## Computed mean nearest-neighbour distance and static permittivity of selected crystals that contain mercury

We calculated the mean nearest-neighbour distance and static permittivity of 10 crystals that contain mercury with PBEsol in Quantum ESPRESSO 7.5, and the table summarizes the results.

| crystal | structure | mean nearest-neighbour distance (Å) | static relative permittivity |
|---|---|---|---|
| Ga2HgS4 | I-4 | 2.32 | 12 |
| BaHgO2 | R-3m | 2.14 | 8 |
| CsHgF3 | cubic perovskite | 2.47 | 15 |
| SrHgO2 | R-3m | 2.10 | 7 |
| Mg3HgSe4 | P-43m | 2.58 | 10 |
| Cs2HgS | Heusler | 3.57 | 25 |
| HgAl2Se4 | I-4 | 2.44 | 11 |
| Cd2HgF6 | P-3m1 | 2.33 | 9 |
| Hg3PbF8 | Pm-3m | 2.42 | 14 |
| Cs2HgTe | Heusler | 3.80 | 15 |

The static permittivity and the mean nearest-neighbour distance tend to go together in this table: a higher static permittivity usually comes with a larger mean nearest-neighbour distance. Compare Hg3PbF8 with Mg3HgSe4. Although Hg3PbF8 has the higher static permittivity (14 versus 10), its mean nearest-neighbour distance of 2.42 Å is smaller than the 2.58 Å of Mg3HgSe4. Averaged over the 3 crystals that contain caesium, the static permittivity is 18. For the remaining crystals the mean is 10.